### Calculated density of states near the Fermi level and mean nearest-neighbour distance for films that contain boron

Using the unnamed code with r2SCAN, I calculated the density of states near the Fermi level and mean nearest-neighbour distance of 12 films that contain boron, as listed below.

```
crystal	crystal structure	film	DOS within 0.2 eV of the Fermi level (states/eV per atom)	mean nearest-neighbour distance (Å)
ZnAlIr4B4(110)	C2/m	11.3 Å	0.5	2.17
ThWB4(010)	Cmmm	9.6 Å	0.4	2.04
ThReB4(010)	Cmmm	9.5 Å	0.4	2.03
ZrB2(10-11)	P6/mmm	10.8 Å	0.3	2.03
ZrTi3B2C2(100)	–	9 Å, Zr at the surface	0.4	2.02
NbB2(10-11)	P6/mmm	12.5 Å	0.3	1.97
LuRuB4(010)	Pbam	17.1 Å	0.2	1.95
Nb2Mo5B14(11-20)	–	11 Å, Nb at the surface	0.4	1.94
VCoB2(100)	I-4m2	4.4 Å	0.8	1.93
MgB2(10-11)	P6/mmm	8.5 Å	0.2	1.93
MoB4(110)	Immm	10.1 Å	0.2	1.83
ZrCoBC(100)	P4/nmm	5.0 Å	0.6	1.81
```

In terms of mean nearest-neighbour distance, ZnAlIr4B4(110) was at the top with 2.17 Å and ZrCoBC(100) at the bottom with 1.81 Å. In this table the mean nearest-neighbour distance and the density of states near the Fermi level showed no clear relation. Similar mean nearest-neighbour distance did not mean similar density of states near the Fermi level here: Nb2Mo5B14(11-20) and VCoB2(100) had 1.94 Å and 1.93 Å, but 0.4 states/eV per atom and 0.8 states/eV per atom.